**Crystals of space group I-42d and their computed minimum direct gap and formation energy**

We calculated minimum direct gap and formation energy for 14 crystals of space group I-42d. The method was LDA, and the program was VASP 6.6.1. The mean atomic mass is not a result of the calculations. It follows from the formula.

```json
[
  {"crystal": "ZnGeAs2", "minimum direct gap (eV)": 0.24, "formation energy (eV/atom)": -0.13, "mean atomic mass (u)": 72.0},
  {"crystal": "AlCuSe2", "minimum direct gap (eV)": 1.02, "formation energy (eV/atom)": -0.62, "mean atomic mass (u)": 62.1},
  {"crystal": "MgGeAs2", "minimum direct gap (eV)": 0.73, "formation energy (eV/atom)": -0.24, "mean atomic mass (u)": 61.7},
  {"crystal": "CuBSe2", "minimum direct gap (eV)": 1.34, "formation energy (eV/atom)": -0.14, "mean atomic mass (u)": 58.1},
  {"crystal": "ZnGeP2", "minimum direct gap (eV)": 1.20, "formation energy (eV/atom)": -0.22, "mean atomic mass (u)": 50.0},
  {"crystal": "TiCdN2", "minimum direct gap (eV)": 2.53, "formation energy (eV/atom)": -0.91, "mean atomic mass (u)": 47.1},
  {"crystal": "AgPN2", "minimum direct gap (eV)": 2.79, "formation energy (eV/atom)": -0.35, "mean atomic mass (u)": 41.7},
  {"crystal": "TiZnN2", "minimum direct gap (eV)": 2.45, "formation energy (eV/atom)": -1.12, "mean atomic mass (u)": 35.3},
  {"crystal": "CuBS2", "minimum direct gap (eV)": 1.64, "formation energy (eV/atom)": -0.51, "mean atomic mass (u)": 34.6},
  {"crystal": "SiS2", "minimum direct gap (eV)": 2.71, "formation energy (eV/atom)": -0.74, "mean atomic mass (u)": 30.7},
  {"crystal": "CuPN2", "minimum direct gap (eV)": 2.10, "formation energy (eV/atom)": -0.50, "mean atomic mass (u)": 30.6},
  {"crystal": "B2SeC", "minimum direct gap (eV)": 0.58, "formation energy (eV/atom)": 0.04, "mean atomic mass (u)": 28.2},
  {"crystal": "CaSiN2", "minimum direct gap (eV)": 4.13, "formation energy (eV/atom)": -1.60, "mean atomic mass (u)": 24.0},
  {"crystal": "SiO2", "minimum direct gap (eV)": 5.73, "formation energy (eV/atom)": -3.14, "mean atomic mass (u)": 20.0}
]
```

Of all entries, SiO2 has the largest minimum direct gap (5.73 eV). ZnGeAs2 has the smallest (0.24 eV). Crystals with a larger minimum direct gap mostly have a lower formation energy. AgPN2 and AlCuSe2 go against the tendency. The minimum direct gap is larger for AgPN2, at 2.79 eV against 1.02 eV. Its formation energy is still higher, at -0.35 eV/atom against -0.62 eV/atom. Averaged over the 3 crystals that contain silicon, the minimum direct gap is 4.19 eV. The remaining crystals give 1.51 eV.